### Films that contain silicon: surface energy, work function and mean nearest-neighbour distance

Here you find 18 films that contain silicon with their surface energy, work function and mean nearest-neighbour distance, all calculated with r2SCAN using VASP 6.6.1.

```
crystal,crystal structure,film,surface energy (J/m²),work function (eV),mean nearest-neighbour distance (Å)
W3MoSi8(010),Cmmm,3.9 Å,2.55,4.52,2.494
TaW3Si8(001),C2/m,11.9 Å,2.47,4.37,2.548
CrMoSi2(001),P2_1,9.4 Å,2.27,3.97,2.392
Nb2MoSi6(001),C222,19.6 Å,2.23,3.88,2.550
PdPtSi2(010),Pmc2_1,18.0 Å,2.12,4.81,2.409
W2MoSi6(001),C222,13.2 Å,2.10,4.20,2.499
NiPdSiGe(010),Pmc2_1,17.8 Å,1.74,4.28,2.359
ZrSiS(100),P4/nmm,12.4 Å,1.71,4.58,2.571
NiRuSiGe(100),P2_1,14.0 Å,1.64,4.32,2.389
Pd2SiGe(010),Pmc2_1,18.5 Å,1.63,4.34,2.451
Ni2SiGe(001),P2_1/m,17.0 Å,1.52,4.59,2.289
IrSi2(111),fluorite,16.4 Å,1.14,5.11,2.434
CoNiSiGe(110),Pmm2,4.4 Å,1.13,4.91,2.329
CaSiGe(11-20),R3m,7.8 Å,1.04,3.17,2.583
LaSi(001),Pnma,6.0 Å,1.03,2.99,2.711
NiSi2P3(100),Imm2,5.2 Å,1.03,5.20,2.202
SrSi2(001),P4_132,8.1 Å,0.93,3.58,2.597
BaAlSi(11-20),P-6m2,4.3 Å,0.85,3.03,2.739
```

A larger work function tends to come with a smaller mean nearest-neighbour distance here, although the pattern is not strict. Among the exceptions I count ZrSiS(100) and CrMoSi2(001). Here the crystal with the larger work function, ZrSiS(100) (4.58 eV against 3.97 eV), has the larger mean nearest-neighbour distance (2.571 Å against 2.392 Å). The mean nearest-neighbour distance ranges from 2.202 Å for NiSi2P3(100) up to 2.739 Å for BaAlSi(11-20).